Minimum direct gaps for a set of crystals that contain cadmium

For 15 crystals that contain cadmium, the minimum direct gaps were calculated with r2SCAN+D3(BJ) using VASP. The results are given below. Prior to these calculations, the structures were relaxed with r2SCAN. The mean atomic mass is derived from the formula of each crystal and is not a calculated quantity.

```
crystal,structure,minimum direct gap (eV),mean atomic mass (u)
ZnCdHgTe3,P3m1,0.5,126.86
Cs2CdPbBr6,P4/mmm,2.4,106.49
Cd5Te2SeS2,R3m,0.4,96.03
CdHgS2,Pca2_1,0.7,94.28
CdBiS2Br,C2/m,2.1,93.08
Cd3Se2S,I-4m2,1.1,87.87
CdCu2GeSe4,I-42m,0.2,78.50
Zn3CdSe4,Pmm2,1.5,78.05
CdSbS2Br,C2/m,1.9,75.64
InCdS2Br,C2/m,1.9,74.25
Zn2Cd2SeS3,R3m,1.0,66.34
CdSnO2,P2_1/m,1.3,65.78
Mg2ZnCd3S6,P2/m,1.4,53.63
ZnGa2In2CdO8,Pm,1.5,48.20
Zn3CdO4,Cm,0.8,46.57
```

Of the crystals listed, Cs2CdPbBr6 has the largest minimum direct gap (2.4 eV) and CdCu2GeSe4 the smallest minimum direct gap (0.2 eV). Sorting by the minimum direct gap does not bring the mean atomic mass into any recognizable order. Crystals that contain bromine, 4 in number, average a minimum direct gap of 2.1 eV. The rest average 0.9 eV.